We ran LDA calculations in SIESTA 5.4.2 for 13 films that contain aluminium. The table shows the resulting density of states near the Fermi level and work function. The relaxed structures come from PBEsol.

```
crystal         crystal structure    film  DOS within 0.2 eV of the Fermi level (states/eV per atom)  work function (eV)
AlCo2Rh(110)                 Pmmm   6.3 Å                                                      1.338                4.95
AlFe(110)               CsCl type   6.2 Å                                                      1.256                4.81
AlGaCo2(110)               P4/mmm   6.0 Å                                                      0.880                4.93
Al2CoRu(110)               P4/mmm  10.3 Å                                                      0.864                4.89
AlCo2Cu2(110)                Imm2   4.1 Å                                                      0.849                4.92
Al3Co(11-20)                 R-3m   7.0 Å                                                      0.750                4.09
VAl3(100)                  I4/mmm   5.6 Å                                                      0.698                4.34
MnAlGe(100)                P4/nmm   9.6 Å                                                      0.594                4.59
Al4NiHg(11-20)               R-3m   4.1 Å                                                      0.500                4.15
MgAl4(010)                    P-1   9.4 Å                                                      0.469                3.97
MgAl2(0001)             CdI2 type  14.3 Å                                                      0.405                4.05
Al2CuAg(110)                 Pmmm  10.2 Å                                                      0.363                4.48
Al3Pt2(10-10)               P-3m1  14.6 Å                                                      0.247                4.61
```

The work function and the density of states near the Fermi level mostly go together: a larger work function usually means a higher density of states near the Fermi level. Al3Pt2(10-10) and Al3Co(11-20) break the trend. With 4.61 eV, the work function of Al3Pt2(10-10) is larger than the 4.09 eV of Al3Co(11-20). The density of states near the Fermi level of Al3Pt2(10-10) is lower, though: 0.247 states/eV per atom against 0.750 states/eV per atom.

AlCo2Rh(110) and AlGaCo2(110) have nearly the same work function (4.95 eV and 4.93 eV). Their density of states near the Fermi level differs clearly: 1.338 states/eV per atom against 0.880 states/eV per atom. AlCo2Rh(110) has the highest density of states near the Fermi level, at 1.338 states/eV per atom. Al3Pt2(10-10) has the lowest density of states near the Fermi level, at 0.247 states/eV per atom. Of the crystals, 5 contain cobalt. Their mean density of states near the Fermi level is 0.936 states/eV per atom, against 0.567 states/eV per atom for the others.